### On the maximum atomic spin moment and density of states near the Fermi level of point defects in crystals that contain iron

The table below lists the maximum atomic spin moment and density of states near the Fermi level of 7 point defects in crystals that contain iron, all calculated at the rVV10 level with the unnamed code.

| crystal | crystal structure | defect | max. spin moment of an atom (μB) | DOS within 0.4 eV of the Fermi level (states/eV per atom) |
|---|---|---|---|---|
| FeI2 | CdI2 type | Fe vacancy, cell of 26 atoms | 3.477 | 0.991 |
| Cr2FeAuTe6 | R3 | Cr vacancy (7-fold site), cell of 29 atoms | 2.950 | 0.729 |
| NbFeS4 | P-6m2 | H interstitial, cell of 25 atoms | 1.732 | 0.657 |
| Fe3Re | P6_3/mmc | 25% Cd | 1.623 | 1.199 |
| MnFePd6 | Fm-3m | Pd vacancy, cell of 31 atoms | 3.951 | 0.865 |
| Mg2FeBr5Cl | P3m1 | Mg vacancy (next to 6 Br), cell of 35 atoms | 3.530 | 0.525 |
| FeTe | P4/nmm | Fe interstitial, cell of 33 atoms | 2.249 | 0.753 |

The extremes of density of states near the Fermi level are found in Fe3Re with 25% Cd (1.199 states/eV per atom) and the Mg vacancy in Mg2FeBr5Cl (0.525 states/eV per atom). Knowing the maximum atomic spin moment of a crystal in this set would tell one little about its density of states near the Fermi level. With maximum atomic spin moments of 3.477 μB and 3.530 μB, the Fe vacancy in FeI2 and the Mg vacancy in Mg2FeBr5Cl are hardly distinguishable in this respect, yet the density of states near the Fermi level is 0.991 states/eV per atom for the one and 0.525 states/eV per atom for the other.